The table lists entropy at 298 K, Young's modulus and bulk modulus for 8 crystals with the half-Heusler structure. All values were calculated with PET-OMAD-S in UPET 0.3.1.

| crystal | entropy at 298 K (J/(K·mol of atoms)) | Young's modulus (GPa) | bulk modulus (GPa) |
|---|---|---|---|
| VCoSi | 20.2 | 261 | 195.7 |
| NiSiGe | 27.1 | 107 | 129.8 |
| ZrPtSi | 29.8 | 156 | 154.4 |
| ScCuSn | 32.7 | 132 | 82.3 |
| NaLiSe | 33.4 | 29 | 29.6 |
| ScAgSn | 36.6 | 90 | 79.8 |
| ScAuSn | 37.3 | 113 | 94.2 |
| LuNiSb | 37.4 | 139 | 107.1 |

A higher Young's modulus mostly goes with a higher bulk modulus here. The trend is not followed by ScCuSn and NiSiGe. The Young's modulus of ScCuSn is higher (132 GPa, against 107 GPa for NiSiGe), while the bulk modulus of ScCuSn, at 82.3 GPa, is lower than the 129.8 GPa of NiSiGe.